**Crystals that contain arsenic: effective hole mass and effective electron mass**

This table covers 14 crystals that contain arsenic. Its columns give the effective hole mass and effective electron mass. The numbers come from PBE calculations run in CP2K. The crystal structures were relaxed before these calculations. This was done with another method, PBEsol. The mean atomic mass is not a calculated result. It follows directly from the chemical formula.

| crystal | structure | mean atomic mass (u) | hole mass (mₑ) | electron mass (mₑ) |
|---|---|---|---|---|
| SrAs2O6 | P-31m | 37.05 | 3.1 | 0.46 |
| TaNb2AsO10 | P4mm | 42.98 | 1.4 | 0.37 |
| Sr4As2O | I4/mmm | 73.76 | 0.4 | 0.23 |
| Al5SbAsP3 | Pm | 42.45 | 0.3 | 0.29 |
| Ru3OsAs8 | C2/m | 91.07 | 0.3 | 0.74 |
| Al5Ga2InSb2As6 | Pm | 67.64 | 0.3 | 0.07 |
| Al8SbAs3P4 | R3m | 42.89 | 0.3 | 0.28 |
| Al5Sb4As | R3m | 69.69 | 0.2 | 0.12 |
| Al3GaInAs5 | Pm | 64.01 | 0.2 | 0.07 |
| Al2Ga6As7P | P3m1 | 64.23 | 0.2 | 0.07 |
| AlGa7As5P3 | Cm | 61.41 | 0.2 | 0.08 |
| Ga2AsP | P-4m2 | 61.34 | 0.1 | 0.07 |
| AlGaInAs3 | Imm2 | 72.72 | 0.1 | 0.04 |
| Al2In3SbAs4 | Cm | 81.99 | 0.1 | 0.03 |

Which crystal has the largest effective electron mass? The answer is Ru3OsAs8, with 0.74 mₑ. The smallest effective electron mass is found for Al2In3SbAs4, with 0.03 mₑ. The effective electron mass and the effective hole mass tend to move together. Where the effective electron mass is larger, the effective hole mass is usually larger too. A few crystals may not follow this. Be careful with this trend. For Al5Sb4As, the effective electron mass is 0.12 mₑ and the effective hole mass is 0.2 mₑ. For Al5Ga2InSb2As6, the effective electron mass is 0.07 mₑ and the effective hole mass is 0.3 mₑ. Here the larger effective electron mass comes with an effective hole mass that is smaller. The same kind of exception appears with Ru3OsAs8 and Sr4As2O. With 0.74 mₑ, Ru3OsAs8 has the larger effective electron mass of the two, since Sr4As2O has 0.23 mₑ. Its effective hole mass, however, is smaller. It is 0.3 mₑ for Ru3OsAs8 and 0.4 mₑ for Sr4As2O. Let us compare averages. The 9 crystals that contain aluminium have a mean effective electron mass of 0.12 mₑ. The rest have a mean effective electron mass of 0.37 mₑ.